Films with (010) faces: calculated surface energy and mean nearest-neighbour distance

We begin with a table of 8 films with (010) faces. It shows the surface energy and mean nearest-neighbour distance of each crystal, calculated in SIESTA 5.4.2 with PBE+D3.

```json
[
  {"crystal": "BaSnS2(010)", "crystal structure": "P2_1/c", "film": "18.0 Å", "surface energy (J/m²)": 0.38, "mean nearest-neighbour distance (Å)": 2.75},
  {"crystal": "LaSbO4(010)", "crystal structure": "Pbcn", "film": "12.9 Å", "surface energy (J/m²)": 1.19, "mean nearest-neighbour distance (Å)": 2.07},
  {"crystal": "ZnHg2Te3(010)", "crystal structure": "Imm2", "film": "20.6 Å", "surface energy (J/m²)": 0.35, "mean nearest-neighbour distance (Å)": 2.72},
  {"crystal": "SnSiO4(010)", "crystal structure": "Cmmm", "film": "6.4 Å", "surface energy (J/m²)": 1.20, "mean nearest-neighbour distance (Å)": 1.87},
  {"crystal": "MgZnO2(010)", "crystal structure": "Cmmm", "film": "11.8 Å", "surface energy (J/m²)": 3.49, "mean nearest-neighbour distance (Å)": 1.94},
  {"crystal": "CaHgF4(010)", "crystal structure": "Cmmm", "film": "11.1 Å", "surface energy (J/m²)": 0.60, "mean nearest-neighbour distance (Å)": 2.25},
  {"crystal": "Mg2Zn3Te5(010)", "crystal structure": "R3m", "film": "8.7 Å", "surface energy (J/m²)": 0.41, "mean nearest-neighbour distance (Å)": 2.69},
  {"crystal": "Cd4SeS3(010)", "crystal structure": "Cm", "film": "8.5 Å", "surface energy (J/m²)": 0.52, "mean nearest-neighbour distance (Å)": 2.52}
]
```

In most cases, a crystal whose mean nearest-neighbour distance is larger has a surface energy that is lower. The trend does not hold for BaSnS2(010) and ZnHg2Te3(010). Although the mean nearest-neighbour distance of BaSnS2(010) is larger (2.75 Å compared with 2.72 Å), its surface energy of 0.38 J/m² is higher than the 0.35 J/m² of ZnHg2Te3(010).